For 9 crystals of space group P-43m, the table reports the minimum optical phonon frequency and effective hole mass. All entries come from r2SCAN calculations that we run in the unnamed plane-wave code.

```
crystal   min. optical phonon at Γ (cm⁻¹)  hole mass (mₑ)
Al4SbAs3                             91.1             0.2
Ge3C5                               232.1             0.4
NbAu3Se4                             28.2             0.4
Mg3ZnSe4                             79.1             0.5
ZrSn3C4                             131.4             0.7
Be4Se3O                             154.7             0.5
Si3SnC4                             228.0             0.6
AlB3P4                              229.5             0.3
Al4Sb3As                             75.6             0.2
```

The minimum optical phonon frequency ranges from 28.2 cm⁻¹ for NbAu3Se4 to 232.1 cm⁻¹ for Ge3C5. Across the table, the minimum optical phonon frequency gives no clear indication of the effective hole mass. Averaged over the 3 crystals that contain carbon, the minimum optical phonon frequency is 197.2 cm⁻¹. The other crystals give a mean of 109.7 cm⁻¹.